Band gap and effective electron mass for a set of crystals of three elements

This table holds the band gap and effective electron mass of 7 crystals of three elements. All values were computed in GPAW at the LDA+SOC level. All structures used here come from an earlier relaxation with PBE.

| crystal | structure | band gap (eV) | electron mass (mₑ) |
|---|---|---|---|
| ZrPtGe | half-Heusler | 0.92 | 1.13 |
| La2Se2S | P-6m2 | 1.10 | 0.88 |
| TaFeSb | half-Heusler | 0.75 | 0.35 |
| Al4AsP3 | P-4m2 | 1.24 | 0.31 |
| HfPtGe | half-Heusler | 0.76 | 0.21 |
| ScInN2 | P3m1 | 1.32 | 0.20 |
| Cd4SeS3 | P-43m | 0.52 | 0.07 |

The largest band gap in the set belongs to ScInN2 at 1.32 eV, the smallest to Cd4SeS3 at 0.52 eV. The band gaps do not follow the effective electron masses in any clear way in these data.